Crystals of three elements and their calculated Young's modulus, maximum zone-centre phonon frequency without LO shift and transverse speed of sound

Using MACE 0.3.16 with MACE-MPA-0, the Young's modulus, maximum zone-centre phonon frequency without LO shift and transverse speed of sound were calculated for 18 crystals of three elements, and the results are collected below.

```
crystal,structure,Young's modulus (GPa),"max. phonon at Γ, no LO shift (cm⁻¹)",transverse speed of sound (km/s)
NiIrW2,Pmm2,313.65,181.3,2.558
CoCu3Sb2,P4mm,90.85,184.3,1.954
GaIn2Sb3,Imm2,52.74,195.6,1.933
Mg3Sb2P4,P-43m,37.50,252.7,2.073
MnCo5Ni2,I4/mmm,257.57,256.6,3.414
CsTaCl3,P6_3/mmc,23.91,264.5,1.365
CoMoSi,half-Heusler,244.90,286.7,3.610
Nb5Se3S,Cm,132.30,295.1,2.615
Al4NiRu,R-3m,110.09,298.4,3.005
TaAlCo,Cmmm,137.93,335.4,2.207
Ca3SiO,Pm-3m,97.75,335.7,4.003
RuMoSi4,Cmme,272.75,352.8,4.036
Ni2SiGe,Pmn2_1,166.63,354.8,3.002
Zn2SeO,P-4m2,75.31,381.0,2.261
Sr3Rh2O7,I4/mmm,136.13,553.2,2.958
FeCoB2,Amm2,375.03,716.6,4.556
TaVO4,P2_1,212.22,751.8,3.251
ZrAl2O5,Cmcm,187.71,816.3,4.232
```

Of all entries, the transverse speed of sound is highest for FeCoB2, at 4.556 km/s, and lowest for CsTaCl3, at 1.365 km/s. Young's modulus and transverse speed of sound broadly go together in this set, with a higher Young's modulus usually matched by a higher transverse speed of sound. NiIrW2 and Ca3SiO run against this tendency. The Young's modulus of NiIrW2 is higher (313.65 GPa against 97.75 GPa), yet its transverse speed of sound is lower (2.558 km/s against 4.003 km/s). Separating the table into the 3 crystals that contain antimony and the rest gives mean values of transverse speed of sound of 1.987 km/s and 3.138 km/s, respectively.